### Table of maximum zone-centre phonon frequency without LO shift, shear modulus and bulk modulus for crystals of three elements

r2SCAN calculations in VASP 6.6.1 give the maximum zone-centre phonon frequency without LO shift, shear modulus and bulk modulus of the 14 crystals of three elements listed here.

| crystal | structure | max. phonon at Γ, no LO shift (cm⁻¹) | shear modulus (GPa) | bulk modulus (GPa) |
|---|---|---|---|---|
| IrSbS | P2_13 | 359 | 97.3 | 152 |
| Ca2CuO3 | Immm | 664 | 71.3 | 125 |
| Ca3SiO | Pm-3m | 364 | 55.9 | 66 |
| Cd6TeS5 | P31m | 289 | 16.2 | 57 |
| TiSi3O8 | Cmmm | 924 | 186.4 | 288 |
| YNiBi | half-Heusler | 181 | 54.1 | 87 |
| Al2SbAs | R3m | 364 | 37.4 | 64 |
| Al2InSb3 | P3m1 | 323 | 28.6 | 52 |
| SrCd2As2 | P-3m1 | 166 | 31.9 | 53 |
| HfNF | half-Heusler | 558 | 96.3 | 236 |
| GaBP2 | R3m | 730 | 84.8 | 113 |
| HfPtGe | half-Heusler | 182 | 68.7 | 167 |
| YPdBi | half-Heusler | 158 | 41.5 | 86 |
| CsHgSb | P6_3/mmc | 117 | 12.8 | 23 |

The highest maximum zone-centre phonon frequency without LO shift in the table belongs to TiSi3O8, 924 cm⁻¹, the lowest to CsHgSb, 117 cm⁻¹. Shear modulus and maximum zone-centre phonon frequency without LO shift tend to rise together, with a higher shear modulus mostly paired with a higher maximum zone-centre phonon frequency without LO shift. HfPtGe and Al2SbAs run against this: HfPtGe has the higher shear modulus (68.7 GPa against 37.4 GPa), yet its maximum zone-centre phonon frequency without LO shift is lower (182 cm⁻¹ against 364 cm⁻¹). The tendency also fails for YPdBi and Cd6TeS5: with 41.5 GPa against 16.2 GPa, YPdBi has a higher shear modulus, while its maximum zone-centre phonon frequency without LO shift of 158 cm⁻¹ is lower than Cd6TeS5's 289 cm⁻¹. For the 3 crystals that contain oxygen, the mean maximum zone-centre phonon frequency without LO shift is 651 cm⁻¹. For the rest it is 312 cm⁻¹.